Crystals of three elements: band gaps

Below are 8 crystals of three elements with their band gaps, calculated with AM05 using VASP. Relaxation of the structures was done separately, with LDA. The mean atomic mass is set by the formula alone, not by the calculations.

| crystal | structure | mean atomic mass (u) | band gap (eV) |
|---|---|---|---|
| In2Ni8Se | P4/mmm | 70.7 | 0.000 |
| Hg2AsI | R3m | 150.8 | 0.000 |
| TaMoN2 | P-3m1 | 76.2 | 0.000 |
| ZnGeAs2 | I-42d | 72.0 | 0.391 |
| GaAlAs2 | R3m | 61.6 | 0.989 |
| BaCO3 | C2/m | 39.5 | 4.526 |
| BaClF | half-Heusler | 63.9 | 6.245 |
| CaClF | half-Heusler | 31.5 | 6.259 |

In the table, 3 crystals contain arsenic. Their mean band gap is 0.460 eV, compared with 3.406 eV for the rest. Where the band gap is larger, the mean atomic mass is usually lower. ZnGeAs2 and In2Ni8Se are an exception. ZnGeAs2 has a larger band gap than In2Ni8Se (0.391 eV and 0.000 eV), but a higher mean atomic mass (72.0 u and 70.7 u).

AM05 usually gives band gaps that are smaller than the measured ones.